**Table of bulk modulus, Poisson's ratio and Young's modulus for crystals that contain selenium**

The table lists the bulk modulus, Poisson's ratio and Young's modulus of 8 crystals that contain selenium, calculated with rev-vdW-DF2 in VASP.

```
crystal,structure,bulk modulus (GPa),Poisson's ratio,Young's modulus (GPa)
RuSe2,CdI2 type,63.9,0.3659,51.4
SnSe,rock salt,51.5,0.2536,76.2
Sn2TeSe,P4/mmm,45.9,0.2478,69.5
TiSe2,P6_3/mmc,40.5,0.3211,43.5
Zr2Se3S,P-3m1,34.3,0.2128,59.2
HgSe,Pnma,19.9,0.3042,23.4
Sb2Te2Se3,C2/m,15.6,0.2303,25.2
Sb2Se5,C2/m,14.7,0.2064,25.9
```

On the whole, the bulk modulus is higher where the Young's modulus is higher. Sn2TeSe and RuSe2 go against this: Sn2TeSe has the higher Young's modulus (69.5 GPa against 51.4 GPa), yet its bulk modulus is lower (45.9 GPa against 63.9 GPa). Of all the entries, SnSe has the highest Young's modulus, at 76.2 GPa. The lowest is that of HgSe, at 23.4 GPa.